### Crystals of space group R-3m, calculated density, mean nearest-neighbour distance and formation energy

The density, mean nearest-neighbour distance and formation energy given here for 13 crystals of space group R-3m come from r2SCAN+SOC calculations in the unnamed code.

| crystal | density (g/cm³) | mean nearest-neighbour distance (Å) | formation energy (eV/atom) |
|---|---|---|---|
| SiB4 | 2.5 | 1.840 | 0.28 |
| KYF4 | 3.6 | 2.296 | −4.00 |
| LiInTe2 | 5.7 | 3.006 | −0.66 |
| HfZn3Al3 | 6.1 | 2.784 | −0.15 |
| InCuTe2 | 7.2 | 2.868 | −0.17 |
| InCu2N | 7.9 | 2.253 | 0.51 |
| ThGa2C | 8.3 | 2.112 | 0.03 |
| YHfC2 | 8.5 | 2.382 | −0.65 |
| ThB2C | 8.9 | 1.780 | −0.62 |
| HfTiN2 | 10.0 | 2.186 | −1.89 |
| Hf2AlC | 10.0 | 2.444 | −0.76 |
| CuAuSn | 11.0 | 2.595 | 0.01 |
| Ag3Au2 | 13.8 | 2.886 | −0.05 |

Knowing the formation energy says little here about the mean nearest-neighbour distance.